I calculated net spin moment per atom, density of states near the Fermi level and degree of spin polarisation near the Fermi level for 7 crystals that contain selenium with PBE, using SIESTA. The results are collected in the table below. All structures used here had first been relaxed with rev-vdW-DF2. The column with the mean atomic mass comes from the formulas, not from the calculations. These calculations do not show whether all of these crystals can be made, and some of them exist only on paper.

```
crystal	structure	net moment per atom (μB)	DOS within 0.2 eV of the Fermi level (states/eV per atom)	mean atomic mass (u)	degree of spin polarisation (%)
VCrTe2Se2	P-6m2	0.359	0.8	86.0	16.9
MnFeSe2	P-4m2	0.865	0.6	67.2	18.9
VSnSe2S2	P3m1	0.176	0.4	65.3	78.0
ReSnSe2S2	P3m1	0.147	0.4	87.8	58.0
MnWSe2S2	P3m1	0.212	0.4	76.8	61.4
CrNiAs2Se6	C2	0.199	0.3	73.4	12.8
VWSe2S2	P3m1	0.136	0.2	76.1	51.4
```

The largest net spin moment per atom in the table belongs to MnFeSe2 (0.865 μB), the smallest to VWSe2S2 (0.136 μB). Sorting by net spin moment per atom shows a tendency: the crystals with a larger net spin moment per atom mostly have a higher density of states near the Fermi level. This does not hold for CrNiAs2Se6 and ReSnSe2S2. Although CrNiAs2Se6 has the larger net spin moment per atom (0.199 μB against 0.147 μB), its density of states near the Fermi level of 0.3 states/eV per atom is lower than that of ReSnSe2S2, 0.4 states/eV per atom. For the 4 crystals that contain sulfur, the net spin moment per atom averages 0.168 μB. For all other crystals in the table it averages 0.474 μB.